Computed Young's modulus, transverse speed of sound and density of selected crystals that contain sulfur

This table lists the Young's modulus, transverse speed of sound and density of 15 crystals that contain sulfur, calculated with PET-OMAD-S in UPET.

\begin{tabular}{lrrrr}
\hline
crystal & structure & Young's modulus (GPa) & transverse speed of sound (km/s) & density (g/cm³) \\
\hline
BeS & zinc blende & 153.19 & 5.10 & 2.4 \\
Mg8TeSe4S3 & R-3m & 103.38 & 3.31 & 3.8 \\
GaCu2BS4 & I-4 & 118.84 & 3.23 & 4.4 \\
Li8Se3S & Pm-3m & 61.98 & 3.12 & 2.7 \\
Ca3PbS4 & Pm-3m & 86.92 & 2.93 & 4.0 \\
AlInS3 & P6\_3/mmc & 80.83 & 2.80 & 3.9 \\
AlGa2InS6 & R3 & 85.71 & 2.76 & 4.2 \\
ZrHfTi2S8 & C2/m & 71.52 & 2.62 & 4.2 \\
Y4Se3S & Pm-3m & 80.78 & 2.28 & 5.8 \\
NaLuS2 & R-3m & 64.70 & 2.25 & 5.1 \\
TiW2SnS8 & C2/m & 65.42 & 2.18 & 5.5 \\
InBiS3 & R3c & 46.27 & 1.72 & 5.7 \\
ZnHgSnSe3S & P1 & 43.17 & 1.70 & 6.0 \\
Ni3Pb2S2 & R-3m & 64.98 & 1.64 & 9.0 \\
Hg2TeS & P3m1 & 23.06 & 1.02 & 7.8 \\
\hline
\end{tabular}

Values of the density lie between 2.4 g/cm³, for BeS, and 9.0 g/cm³, for Ni3Pb2S2. A higher transverse speed of sound goes, for most of the crystals, with a lower density. One case that departs from this is GaCu2BS4, whose transverse speed of sound of 3.23 km/s exceeds the 2.80 km/s of AlInS3, while its density of 4.4 g/cm³ is higher than the 3.9 g/cm³ of AlInS3. Y4Se3S and TiW2SnS8 also do not follow the tendency. The transverse speed of sound of Y4Se3S is 2.28 km/s and that of TiW2SnS8 is 2.18 km/s, so Y4Se3S has the higher transverse speed of sound. Its density, however, is 5.8 g/cm³, which is higher than the 5.5 g/cm³ of TiW2SnS8.